## Calculated bulk modulus, lattice parameter a and density of crystals of space group P-4m2

The table below lists the bulk modulus, lattice parameter a and density of 11 crystals of space group P-4m2, calculated with EAM in LAMMPS 22 Jul 2025.

```
crystal     bulk modulus (GPa)   a (Å)  density (g/cm³)
Ta5Pt2W                  198.0  5.2012             17.3
TaPt2W5                  270.6  5.1296             18.5
TiFeNi3Pt3               193.4  3.8264             13.9
AlFeCo3Pd3               158.2  3.7759              9.0
Fe2Co3Pt3                202.6  3.6841             14.7
FeCo3Ni3Pd               160.6  3.6115              9.2
FeCo2Ni4Pd               161.2  3.6089              9.2
Fe2Co3Cu3                128.5  3.5995              8.6
FeCo3Ni3Pt               178.6  3.5953             11.1
FeCo2Ni4Pt               181.4  3.5829             11.1
Fe2Co3Ni3                159.9  3.5486              8.6
```

Where the bulk modulus is higher, the density is in most cases higher too. One case against the tendency: Fe2Co3Pt3, with a higher bulk modulus than Ta5Pt2W (202.6 GPa against 198.0 GPa), has a density of 14.7 g/cm³, which is lower than the 17.3 g/cm³ of Ta5Pt2W. Split by whether they contain cobalt, the crystals give mean values of density of 10.2 g/cm³ for the 8 that do and 16.6 g/cm³ for those that do not.